## Calculated Fermi velocity and density of states near the Fermi level of crystals of space group Cmmm

The table lists the Fermi velocity and density of states near the Fermi level of 12 crystals of space group Cmmm, calculated with r2SCAN in Quantum ESPRESSO. Structural relaxation had been done separately, with PBE.

| crystal | mean Fermi velocity (×10⁵ m/s) | DOS within 0.2 eV of the Fermi level (states/eV per atom) |
|---|---|---|
| Ni3Pd | 2.672 | 1.4 |
| TiTa | 3.567 | 1.7 |
| TiW | 4.075 | 1.3 |
| TaV | 4.080 | 1.6 |
| TiRe | 4.713 | 0.9 |
| TiSi | 4.728 | 0.5 |
| VSi | 4.898 | 0.6 |
| AlNiCu2 | 5.157 | 0.5 |
| TaW | 6.297 | 0.8 |
| TaMo | 6.628 | 0.7 |
| AlCu2Pt | 7.156 | 0.4 |
| NbMo | 7.612 | 0.6 |

Of all entries, the density of states near the Fermi level was highest for TiTa (1.7 states/eV per atom) and lowest for AlCu2Pt (0.4 states/eV per atom). On the whole, the density of states near the Fermi level fell as the Fermi velocity rose, though not in every case.

One exception was TaMo: its Fermi velocity was higher than that of TiSi (6.628 ×10⁵ m/s against 4.728 ×10⁵ m/s), yet its density of states near the Fermi level was higher (0.7 states/eV per atom against 0.5 states/eV per atom). For the crystals that contain tantalum, 4 in all, the mean density of states near the Fermi level came to 1.2 states/eV per atom. The others averaged 0.8 states/eV per atom.